The values in the table below are the mean nearest-neighbour distance and band gap of 12 crystals that contain lutetium, calculated with r2SCAN using VASP. Calculations of this kind don't show whether all of these crystals can actually be made, and some of them exist only on paper.

```
crystal     structure  mean nearest-neighbour distance (Å)  band gap (eV)
LaLuB4C4         P4/m                                 1.77            0.0
LuTaO4           Imm2                                 1.99            2.7
LuWO4            Cmmm                                 2.00            0.0
LuScO3            R3c                                 2.09            5.0
LuAsS4       I4_1/amd                                 2.27            0.3
La2Lu2N3F3         Pm                                 2.30            1.6
La3LuO6            Pm                                 2.31            4.2
Lu2Y2S5O           C2                                 2.48            2.7
LuOs2Si2       I4/mmm                                 2.53            0.0
LuYNi2Sb2       P-4m2                                 2.72            0.3
LuAgSi          P-62m                                 2.73            0.0
LuHg        CsCl type                                 3.14            0.0
```

Of all the crystals in the table, LuHg has the largest mean nearest-neighbour distance, at 3.14 Å, while LaLuB4C4 has the smallest, at 1.77 Å. Between the band gap and the mean nearest-neighbour distance I can see no clear relation in this table.